Crystals that contain titanium: computed maximum zone-centre phonon frequency without LO shift, mean nearest-neighbour distance and minimum optical phonon frequency

Below are the maximum zone-centre phonon frequency without LO shift, mean nearest-neighbour distance and minimum optical phonon frequency of 18 crystals that contain titanium. These were computed, not measured. We used PBE as run in the unnamed plane-wave code.

```
crystal     structure  max. phonon at Γ, no LO shift (cm⁻¹)  mean nearest-neighbour distance (Å)  min. optical phonon at Γ (cm⁻¹)
TiO2           P6_222                                 952.8                                1.819                               24
HfTiO4          P-4m2                                 671.0                                1.984                             −136
Zr2TiSnO8       I-42m                                 696.7                                1.989                               83
TiNbO4           Cmmm                                 628.0                                2.003                              117
Y2TiAlO6       P4/mmm                                 727.7                                2.027                             −113
Ti6CN5           Cmmm                                 628.3                                2.120                              223
ZrTi5N6          C2/m                                 590.2                                2.122                              164
KLaTi2O6        Fm-3m                                 804.8                                2.127                             −156
Ti2SnPb3O9     P4/mmm                                 725.4                                2.148                             −210
Ba2SrTi3O9       Cmmm                                 712.7                                2.154                             −213
Sr2TiPbO6      P4/mmm                                 726.8                                2.162                             −264
ZrTiInN         P-6m2                                 515.2                                2.396                               63
TiPtSi           Pnma                                 433.4                                2.485                               74
TiAl2Co       Heusler                                 347.9                                2.625                              137
Rb2TiCl6        Fm-3m                                 314.9                                2.645                               23
TiSb        NiAs type                                 234.7                                2.812                              137
Ti4Al3Ga         Pmmm                                 326.9                                2.817                              128
Ti6GaPb         P-6m2                                 267.3                                2.890                               92
```

We saw a tendency in the table. Where the maximum zone-centre phonon frequency without LO shift was higher, the mean nearest-neighbour distance was mostly smaller. KLaTi2O6 went against this. Its maximum zone-centre phonon frequency without LO shift was higher than that of HfTiO4 (804.8 cm⁻¹ against 671.0 cm⁻¹). Yet its mean nearest-neighbour distance was larger: 2.127 Å against 1.984 Å. The largest mean nearest-neighbour distance belonged to Ti6GaPb. It came to 2.890 Å. The smallest belonged to TiO2, at 1.819 Å. In the table, a negative frequency stood for an imaginary one. An imaginary frequency meant that the structure was not stable in this form.